Crystals that contain cadmium, calculated maximum zone-centre phonon frequency without LO shift and formation energy

Below are maximum zone-centre phonon frequency without LO shift and formation energy for 14 crystals that contain cadmium. These are calculated values, obtained with PET-MAD-S 1.6 in UPET 0.3.1. The atomic mass column is taken from the formula. It was not calculated.

\begin{tabular}{lrrrr}
\hline
crystal & structure & max. phonon at Γ, no LO shift (cm⁻¹) & mean atomic mass (u) & formation energy (eV/atom) \\
\hline
CdPbF4 & P4/mmm & 362.1 & 66 & -2.530 \\
SrCdSbF & P4/nmm & 243.4 & 85 & -1.978 \\
Na2CdSiS4 & I-42m & 519.1 & 39 & -1.067 \\
Zn4CdSeS4 & R3m & 340.9 & 58 & -0.933 \\
CdPbI4 & P4/mmm & 107.2 & 138 & -0.626 \\
ZnCd3Se4 & Cmmm & 232.7 & 90 & -0.625 \\
Cd6Te3Se2S & C2/m & 182.8 & 104 & -0.523 \\
Cd3PbTe4 & R3m & 152.7 & 132 & -0.500 \\
CsLaCdN2 & Cmc2\_1 & 498.2 & 82 & -0.428 \\
CdHg4S5 & R3m & 281.8 & 108 & -0.347 \\
CdHg2SnSe4 & Pmmm & 149.9 & 119 & -0.332 \\
CdAu2SnTe4 & I-42m & 170.3 & 142 & -0.208 \\
Cs2CdHgH6 & Fm-3m & 948.2 & 58 & 0.014 \\
Ga5Cd & P-6m2 & 143.1 & 77 & 0.144 \\
\hline
\end{tabular}

- The mean atomic mass and the maximum zone-centre phonon frequency without LO shift tend to move in opposite directions in this table.
- Compare CdHg4S5 with Ga5Cd. The mean atomic mass is 108 u for CdHg4S5 and 77 u for Ga5Cd. The maximum zone-centre phonon frequency without LO shift is 281.8 cm⁻¹ for CdHg4S5 and 143.1 cm⁻¹ for Ga5Cd, so CdHg4S5 has the higher maximum zone-centre phonon frequency without LO shift despite its higher mean atomic mass.
- Cs2CdHgH6 has the highest maximum zone-centre phonon frequency without LO shift in the table, at 948.2 cm⁻¹. CdPbI4 has the lowest, at 107.2 cm⁻¹.